### Calculated band gaps of crystals of space group C222

For 8 crystals of space group C222, band gaps were calculated with optB88-vdW in CP2K 2026.2 and are tabulated below. All crystal structures had been relaxed with PBE before these calculations. Mean atomic masses come directly from the formulas, not from the calculations.

```
crystal    band gap (eV)  mean atomic mass (u)
ZrSi2O6             4.97                  27.0
HfSi2O6             4.93                  36.7
Si2SnO6             3.28                  30.1
HfTi2SnS8           0.27                  54.1
Ta2NbGe6            0.00                  99.0
Ta2NbAl6            0.00                  68.5
WMo2Si6             0.00                  60.5
Hf3TiSi8            0.00                  67.3
```

Where the mean atomic mass is higher, the band gap is usually smaller. One case against the tendency is HfSi2O6 versus Si2SnO6: mean atomic mass 36.7 u against 30.1 u, but band gap 4.93 eV against 3.28 eV, so the band gap of HfSi2O6 is larger. For the 3 entries that contain oxygen, the mean band gap comes to 4.39 eV, compared with 0.05 eV for the rest.